The table lists 6 crystals of space group P2/m that contain silicon with their volume per atom, band gap and density, calculated with PBEsol in VASP.

| crystal | volume per atom (Å³) | band gap (eV) | density (g/cm³) |
|---|---|---|---|
| Ti3SiO8 | 9.7 | 1.47 | 4.261 |
| HfTi3Be4Si4 | 12.8 | 0.00 | 5.093 |
| Zr3SiO8 | 11.5 | 2.60 | 5.161 |
| CoNiRu2Si8 | 13.7 | 0.00 | 5.486 |
| Hf3SiO8 | 11.2 | 2.91 | 8.530 |
| Au3Pd2Si3Sb2 | 18.2 | 0.00 | 10.332 |

The volume per atom and the band gap tend to move in opposite directions: a larger volume per atom usually means a smaller band gap. For Zr3SiO8 and Ti3SiO8, the volume per atom is 11.5 Å³ and 9.7 Å³, and the band gap is 2.60 eV and 1.47 eV. Here the crystal with the larger volume per atom has the larger band gap, against the tendency.

These results say nothing about whether each crystal can be made. Several exist only as calculated structures.